Crystals that contain cobalt: net spin moment per atom and Fermi velocity

Using VASP with PBE, the net spin moment per atom and Fermi velocity were calculated for 8 crystals that contain cobalt. The table shows the results. The crystal structures were relaxed beforehand with LDA, a different method from the one used for these values. The mean atomic mass is not a result of the calculations. It follows directly from the formula.

```
crystal,structure,net moment per atom (μB),mean Fermi velocity (×10⁵ m/s),mean atomic mass (u)
Mn2FeCo,Pmmm,1.63,2.3,56
Mn2CoRu,Pmmm,1.32,2.5,67
Mn2CoPd,Pmmm,1.54,2.5,69
CoNiCuPt,Pmmm,0.67,2.6,94
CoW3,Fm-3m,0.34,2.7,153
FeCo2Ni,P4/mmm,1.53,3.0,58
CoIrRu,P3m1,0.45,4.2,117
MnCo2Si,Heusler,1.25,5.4,50
```

On the whole, the net spin moment per atom is smaller where the mean atomic mass is higher. Mn2CoPd goes against this tendency. Its mean atomic mass is higher than that of MnCo2Si (69 u against 50 u), yet its net spin moment per atom, 1.54 μB, is larger than the 1.25 μB of MnCo2Si. Mn2FeCo has the largest net spin moment per atom in the table, 1.63 μB, and CoW3 the smallest, 0.34 μB.